Listed below are 6 films with (100) faces together with their work function, mean nearest-neighbour distance and maximum atomic spin moment. These quantities were computed at the PBEsol level, and VASP was used for all calculations.

| crystal | crystal structure | film | work function (eV) | mean nearest-neighbour distance (Å) | max. spin moment of an atom (μB) |
|---|---|---|---|---|---|
| NaMnSb(100) | P4/nmm | 6.5 Å | 3.157 | 2.721 | 3.093 |
| NdAu2Si2(100) | I4/mmm | 4.3 Å | 4.167 | 2.608 | 3.167 |
| AlCoRu(100) | I4mm | 5.7 Å | 4.674 | 2.462 | 1.116 |
| CoNi2(100) | C2/m | 18.0 Å | 5.212 | 2.421 | 1.788 |
| Ti3Nb3S2O10(100) | – | 10 Å, S at the surface | 5.287 | 2.005 | 0.567 |
| VO2(100) | rutile | 4.6 Å | 5.440 | 1.790 | 1.020 |

Of all entries, NaMnSb(100) shows the largest mean nearest-neighbour distance (2.721 Å) and VO2(100) the smallest (1.790 Å). The order of the crystals by mean nearest-neighbour distance is in every case the reverse of their order by work function.